Tabulated are calculated mean nearest-neighbour distance, ionisation energy, electron affinity and band gap (r2SCAN, VASP 6.6.1) for 9 sheets that contain antimony.

| crystal | mean nearest-neighbour distance (Å) | ionisation energy (eV) | electron affinity (eV) | band gap (eV) |
|---|---|---|---|---|
| SbPO4 | 1.61 | 6.99 | 1.96 | 5.0 |
| SbAsO4 | 1.75 | 7.00 | 2.72 | 4.3 |
| BSb | 2.15 | 4.66 | 4.21 | 0.5 |
| BiSbBr2O2 | 2.53 | 6.98 | 4.88 | 2.1 |
| SbBrO | 2.54 | 7.00 | 4.97 | 2.0 |
| Sb2Se3 | 2.66 | 5.30 | 4.29 | 1.0 |
| Ge2Sb2S5 | 2.68 | 5.54 | 4.78 | 0.8 |
| In2Sb4Te3Se6 | 2.81 | 5.57 | 5.13 | 0.4 |
| Bi5SbSe9 | 2.87 | 5.95 | 4.99 | 1.0 |

In2Sb4Te3Se6 has the largest electron affinity (5.13 eV), SbPO4 the smallest (1.96 eV). A larger electron affinity tends to go with a larger mean nearest-neighbour distance.

An exception is BiSbBr2O2: its electron affinity is larger than that of Sb2Se3 (4.88 eV against 4.29 eV), yet its mean nearest-neighbour distance is smaller (2.53 Å against 2.66 Å). SbBrO and Ge2Sb2S5 also deviate, since SbBrO has the larger electron affinity (4.97 eV vs. 4.78 eV) but the smaller mean nearest-neighbour distance (2.54 Å vs. 2.68 Å).